The band gaps in this table belong to 8 crystals that contain chlorine and result from calculations with r2SCAN+rVV10 in VASP 6.6.1. A separate r2SCAN relaxation fixed the crystal structures before this step. You do not need a calculation for the mean atomic mass, since the formula already gives it.

```
crystal      structure  band gap (eV)  mean atomic mass (u)
KLiSn4Cl10        I422           3.24                  54.7
Ag3SCl2           Immm           0.00                  71.1
Pb2NCl            R-3m           0.00                 116.0
TiCl2         fluorite           1.85                  39.6
CsLiSn4Cl10       I422           3.26                  60.6
LaB2ClO4           P-1           5.10                  32.5
La5Sn3Cl      P6_3/mcm           0.00                 120.7
AgCl         rock salt           1.36                  71.7
```

The mean atomic mass and the band gap mostly move in opposite directions: where the mean atomic mass is higher, the band gap is usually smaller. The tendency breaks for CsLiSn4Cl10 and TiCl2. With 60.6 u against 39.6 u, the mean atomic mass of CsLiSn4Cl10 is higher, yet its band gap (3.26 eV) is larger than that of TiCl2 (1.85 eV). Keep in mind that the calculations say nothing about whether each crystal can actually be made, and some exist only on paper.